# Crystals that contain indium: bulk modulus and Debye temperature

Below are the bulk modulus and Debye temperature of 18 crystals that contain indium. They come from PBEsol calculations in the unnamed code.

```
crystal       structure  bulk modulus (GPa)  elastic Debye temperature (K)
ScInN2             R-3m              195.98                         594.69
GaInO3              R-3              189.29                         490.47
AlGaInP3             Cm               79.01                         393.43
ScIn3N4             R3m              138.78                         384.41
HfIn3N4           Pm-3m              182.03                         383.11
Y3InO             Pm-3m               89.75                         347.89
Ga2In3As3P2         R3m               63.61                         287.75
In2S3              R-3c               80.13                         270.67
GaInAs2            P3m1               60.33                         269.44
In5As2P3           Imm2               62.04                         269.31
MgIn4HgS8         F-43m               70.92                         256.00
Ga2In5As7           R3m               58.09                         253.71
Al2Ga3InSb6          Cm               50.25                         247.67
Al2GaIn2Sb5         R3m               48.04                         231.22
KInSe2             R-3m               39.54                         230.49
InRuPb             Imma              100.38                         223.97
In6Sb3As2P         P3m1               49.15                         218.36
LiIn3        Cu3Au type               40.42                         168.47
```

Crystals with a higher Debye temperature tend to have a higher bulk modulus. Compare GaInAs2 with InRuPb. The Debye temperature of GaInAs2 is higher, at 269.44 K against 223.97 K. But its bulk modulus is lower, at 60.33 GPa against 100.38 GPa.